The table below lists the change in volume per atom, maximum gap near the Fermi level and maximum atomic spin moment of 7 point defects in crystals that contain silicon, as calculated with PBEsol in the unnamed plane-wave code.

| crystal | crystal structure | defect | change in volume (%) | max. gap near the Fermi level (eV) | max. spin moment of an atom (μB) |
|---|---|---|---|---|---|
| Mg2SiO4 | P-3m1 | B-doped, cell of 42 atoms | −1.5 | 4.5 | 0.23 |
| TiSi2O6 | C222 | Yb-doped, cell of 36 atoms | 3.0 | 3.7 | 0.96 |
| ZnSiO3 | R-3 | B-doped, cell of 40 atoms | −0.1 | 3.4 | 0.18 |
| HfSiO4 | I4_1/amd | V-doped, cell of 48 atoms | 1.2 | 3.1 | 0.71 |
| Si3N4 | P6_3/m | C-doped, cell of 28 atoms | 1.3 | 3.0 | 0.36 |
| SiO2 | P4_12_12 | 6.25% Au | −1.2 | 2.8 | 0.25 |
| SiN2 | Pa-3 | W-doped, cell of 48 atoms | 2.8 | 2.3 | 1.00 |

Across the table, crystals with a larger maximum atomic spin moment mostly have a larger change in volume per atom as well, although the link is not strict. A counterexample appears with B-doped Mg2SiO4 and B-doped ZnSiO3: with 0.23 μB against 0.18 μB, B-doped Mg2SiO4 has the larger maximum atomic spin moment, and still its change in volume per atom is smaller, at −1.5 % compared with −0.1 %. The largest change in volume per atom in this set belongs to Yb-doped TiSi2O6 (3.0 %), and the smallest change in volume per atom belongs to B-doped Mg2SiO4 (−1.5 %).